### Calculated elastic constant C13, elastic constant C33 and band gap of crystals of space group P-3m1 that contain sulfur

Below are the elastic constant C13, elastic constant C33 and band gap of 9 crystals of space group P-3m1 that contain sulfur. These were computed, not measured. We used PBE+D3(BJ) as run in the unnamed plane-wave code.

| crystal | C13 (GPa) | C33 (GPa) | band gap (eV) |
|---|---|---|---|
| PtSnS4 | 23 | 30 | 0.57 |
| VSnS4 | 17 | 37 | 0.00 |
| Zr2Se3S | 15 | 41 | 0.00 |
| Sn3Se2S4 | 15 | 30 | 0.52 |
| Nb2SnS6 | 13 | 49 | 0.00 |
| TiSnS4 | 12 | 39 | 0.28 |
| ZrSnS4 | 11 | 37 | 0.76 |
| HfSnS4 | 10 | 36 | 0.90 |
| ZrHf4Ti3S16 | 9 | 48 | 0.20 |

We saw a tendency in the table. Where the elastic constant C33 was higher, the band gap was mostly smaller. The tendency failed for ZrSnS4 and Sn3Se2S4. ZrSnS4 had a higher elastic constant C33 (37 GPa against 30 GPa). But its band gap of 0.76 eV was larger than the 0.52 eV of Sn3Se2S4. ZrHf4Ti3S16 and VSnS4 also broke the trend. The elastic constant C33 of ZrHf4Ti3S16 was 48 GPa, and that of VSnS4 was 37 GPa. So ZrHf4Ti3S16 had the higher elastic constant C33. Even so, its band gap of 0.20 eV was larger than the 0.00 eV of VSnS4.